Results table: formation energy, mean nearest-neighbour distance and density of crystals of two elements

The table below lists the formation energy, mean nearest-neighbour distance and density of 9 crystals of two elements, calculated with LDA in CP2K 2026.2.

```
crystal  structure  formation energy (eV/atom)  mean nearest-neighbour distance (Å)  density (g/cm³)
AgBr     rock salt                       −0.51                                2.812              7.0
Sb2Se3        C2/m                       −0.19                                2.656              6.2
Zr3Si2      P4/mbm                       −0.96                                2.608              6.2
Ga6Se7      P2_1/m                       −0.43                                2.524              6.0
MgGa5        P-6m2                        0.05                                2.770              5.7
CaGa5        P-6m2                       −0.01                                2.764              5.4
VP       NiAs type                       −0.95                                2.354              5.4
CaGa2       P6/mmm                       −0.56                                2.694              4.9
AlN      rock salt                       −1.68                                2.002              4.2
```

As a general tendency, a higher formation energy goes with a larger mean nearest-neighbour distance in this table. One exception: Sb2Se3 has the higher formation energy (−0.19 eV/atom against −0.51 eV/atom for AgBr), yet its mean nearest-neighbour distance (2.656 Å) is smaller than that of AgBr (2.812 Å). Ga6Se7 and CaGa2 form a further exception. Ga6Se7 has the higher formation energy (−0.43 eV/atom against −0.56 eV/atom), yet its mean nearest-neighbour distance (2.524 Å) is smaller than that of CaGa2 (2.694 Å).